# Effective electron mass and minimum direct gap in a set of crystals that contain fluorine

Using GPAW at the r2SCAN level, I obtained the effective electron mass and minimum direct gap for 12 crystals that contain fluorine, as tabulated below. The structures used here had been relaxed beforehand with PBEsol, a different method.

| crystal | electron mass (mₑ) | minimum direct gap (eV) |
|---|---|---|
| LaH2F (P6/mmm) | 1.52 | 2.821 |
| KNa2BiF6 (Fm-3m) | 1.42 | 4.233 |
| GeF2 (P2_12_12_1) | 0.98 | 4.754 |
| CsSbF6 (R-3) | 0.87 | 6.195 |
| NaLi2F3 (P2/m) | 0.72 | 8.557 |
| PbF2 (P4_12_12) | 0.71 | 4.756 |
| K2GeF6 (P-3m1) | 0.69 | 6.992 |
| SrClF (P4/nmm) | 0.54 | 6.488 |
| Li4NF (I4_1/a) | 0.50 | 2.851 |
| LaMg2Te3F (P-6m2) | 0.45 | 1.858 |
| RbZnF3 (cubic perovskite) | 0.44 | 6.227 |
| BaAgTeF (P4/nmm) | 0.31 | 2.180 |

I find the largest minimum direct gap for NaLi2F3 and the smallest for LaMg2Te3F, at 8.557 eV and 1.858 eV respectively. I find no clear relation between the effective electron mass and the minimum direct gap in this set. NaLi2F3 and PbF2 have nearly the same effective electron mass (0.72 mₑ and 0.71 mₑ) but clearly different minimum direct gaps (8.557 eV and 4.756 eV).